**Calculated minimum direct gaps for crystals that contain boron**

Using VASP 6.6.1 at the G0W0@PBE level, we calculated the minimum direct gaps of 17 crystals that contain boron. The values are listed below. The crystal structures had been relaxed with PBEsol before these calculations were carried out. The mean atomic mass needs no calculation, since it follows from the formula alone.

```
crystal,structure,minimum direct gap (eV),mean atomic mass (u)
KBe2BO3F2,R32,9.3,17.10
ScBO3,R-3c,7.0,20.75
ScBN2,R3m,3.6,20.95
BC2N,Pmm2,3.3,12.21
TiBN2Cl,I-4m2,2.5,24.43
Sc2BN3,Immm,2.2,23.79
B3AsP2,Pmm2,1.8,28.22
Ga2BP3,P3m1,1.6,40.53
Sc2InBN4,Cm,1.5,33.95
B2SbAs,P-4m2,1.4,54.58
Y2AlBN4,Pm,1.3,33.95
InB2N3,P3m1,1.3,29.74
B2PN,P-4m2,1.3,16.65
GaBAs2,P-4m2,1.2,57.59
AlBAs2,P3m1,1.1,46.91
In2BP3,I-4m2,0.9,55.56
In3BN4,Pm,0.6,51.41
```

The largest minimum direct gap here is that of KBe2BO3F2, 9.3 eV, and the smallest is found for In3BN4, 0.6 eV. If the crystals are compared in pairs, the one with the higher mean atomic mass usually has the smaller minimum direct gap. TiBN2Cl and B2PN go against this tendency. The mean atomic mass is higher for TiBN2Cl (24.43 u) than for B2PN (16.65 u), whereas the minimum direct gap of TiBN2Cl, 2.5 eV, is larger than that of B2PN, 1.3 eV. Ga2BP3 and InB2N3 also go against the trend. The mean atomic mass of Ga2BP3 is higher than that of InB2N3 (40.53 u and 29.74 u respectively), but the minimum direct gap of Ga2BP3, at 1.6 eV, is larger than the 1.3 eV found for InB2N3.